The following table holds Poisson's ratio, elastic constant C12, heat capacity at 300 K and lattice thermal conductivity at 300 K of 8 crystals of space group P4/nmm, as computed with PBEsol in Quantum ESPRESSO.

| crystal | Poisson's ratio | C12 (GPa) | isobaric heat capacity at 300 K (J/(K·mol of atoms)) | lattice thermal conductivity at 300 K (W/(m K)) |
|---|---|---|---|---|
| LiBeAs | 0.2324 | 6.03 | 21.5 | 10.3 |
| NaMgAs | 0.2496 | 6.65 | 24.2 | 2.3 |
| KLiTe | 0.2541 | 8.50 | 24.2 | 2.3 |
| NaZnP | 0.2565 | 18.87 | 23.9 | 3.4 |
| NaZnAs | 0.2672 | 15.33 | 24.6 | 2.6 |
| CaClF | 0.2848 | 36.36 | 23.6 | 3.3 |
| SrClF | 0.2886 | 29.09 | 24.1 | 3.0 |
| BaClF | 0.3134 | 26.90 | 24.5 | 2.7 |

Down one group of the periodic table the lattice thermal conductivity at 300 K decreases step by step: CaClF 3.3 W/(m K), SrClF 3.0 W/(m K), BaClF 2.7 W/(m K). The table shows the lattice thermal conductivity at 300 K mostly running against the heat capacity at 300 K: higher heat capacity at 300 K, lower lattice thermal conductivity at 300 K. NaZnAs and NaMgAs do not fit the tendency. With the higher heat capacity at 300 K (24.6 J/(K·mol of atoms) against 24.2 J/(K·mol of atoms)), NaZnAs still has the higher lattice thermal conductivity at 300 K (2.6 W/(m K) against 2.3 W/(m K)).